For 7 crystals of three elements, volumes per atom were calculated with PBE in the unnamed plane-wave code and are tabulated below. The mean atomic mass is not a calculated result but follows from the formula.

| crystal | mean atomic mass (u) | volume per atom (Å³) |
|---|---|---|
| ZrNb2N4 (C2/m) | 47.58 | 12.44 |
| Mg2Si3N3 (Cm) | 21.86 | 14.01 |
| Al3B2P (P6/mmm) | 22.26 | 21.33 |
| Zr2SeS2 (P4/mmm) | 65.11 | 23.67 |
| Ge2Sb3Se (P4/mmm) | 98.25 | 30.91 |
| Rb3NaO2 (P-3m1) | 51.90 | 34.47 |
| CsGaCl2 (P-3m1) | 68.38 | 35.62 |

Crystals with a larger volume per atom mostly have a higher mean atomic mass as well. One departure: Mg2Si3N3 exceeds ZrNb2N4 in volume per atom (14.01 Å³ against 12.44 Å³), while its mean atomic mass of 21.86 u is lower than the 47.58 u of ZrNb2N4.